### Comparing single layers by electron affinity, band gap and ionisation energy

Here we look at 9 single layers. For each one, the table gives the electron affinity, band gap and ionisation energy as calculated with r2SCAN+rVV10 using VASP. One detail to keep in mind is that the crystal structures were relaxed with PBE+D3(BJ) before these calculations were made.

```json
[
  {"crystal": "TiIrBr6", "electron affinity (eV)": 4.8, "band gap (eV)": 0.625, "ionisation energy (eV)": 5.389},
  {"crystal": "ZrHfSe4", "electron affinity (eV)": 5.1, "band gap (eV)": 0.707, "ionisation energy (eV)": 5.840},
  {"crystal": "Bi2Se3", "electron affinity (eV)": 5.0, "band gap (eV)": 1.251, "ionisation energy (eV)": 6.210},
  {"crystal": "InTe", "electron affinity (eV)": 3.8, "band gap (eV)": 1.986, "ionisation energy (eV)": 5.740},
  {"crystal": "CdHgBr4", "electron affinity (eV)": 4.8, "band gap (eV)": 2.589, "ionisation energy (eV)": 7.372},
  {"crystal": "InClO", "electron affinity (eV)": 4.8, "band gap (eV)": 3.208, "ionisation energy (eV)": 8.015},
  {"crystal": "CdCl2", "electron affinity (eV)": 3.8, "band gap (eV)": 4.613, "ionisation energy (eV)": 8.369},
  {"crystal": "ZnCl2", "electron affinity (eV)": 2.9, "band gap (eV)": 5.286, "ionisation energy (eV)": 8.189},
  {"crystal": "AlCl3", "electron affinity (eV)": 2.0, "band gap (eV)": 6.261, "ionisation energy (eV)": 8.283}
]
```

As a general pattern, the band gap tends to be larger where the ionisation energy is higher. Some crystals may not follow it. Not every pair follows it. Compare ZrHfSe4 and InTe: the ionisation energy of ZrHfSe4 is 5.840 eV, that of InTe is 5.740 eV, but for the band gap we find 0.707 eV for ZrHfSe4 and 1.986 eV for InTe, so the band gap of ZrHfSe4 is smaller. The largest band gap belongs to AlCl3, at 6.261 eV. At the other end sits TiIrBr6, whose band gap of 0.625 eV is the smallest in the table. Here is another way to group the data. Taking only the 4 crystals that contain chlorine, the mean band gap is 4.842 eV. All the others give 1.432 eV.